**Computed elastic constant C12 and volume per atom for crystals that contain iron**

For 7 crystals that contain iron, the elastic constant C12 and volume per atom given below were calculated with rev-vdW-DF2 in VASP.

```
crystal            C12 (GPa)  volume per atom (Å³)
FeBr2 (CdI2 type)       18.3                 24.21
FeCl2 (R-3m)            21.8                 20.40
FeCoTe2 (P-4m2)         34.7                 21.33
FeH2O2 (P-3m1)          44.2                  8.03
Fe2SeS (P4mm)           72.5                 17.01
FeRu2Sn (Heusler)      166.7                 14.79
FePd (CsCl type)       191.8                 13.80
```

Ordered by elastic constant C12, the crystals fall roughly into the reverse order of volume per atom. FeRu2Sn is an exception: its elastic constant C12 is higher than that of FeH2O2 (166.7 GPa against 44.2 GPa), yet its volume per atom is larger (14.79 Å³ against 8.03 Å³). Among these crystals, the elastic constant C12 is highest for FePd (191.8 GPa) and lowest for FeBr2 (18.3 GPa).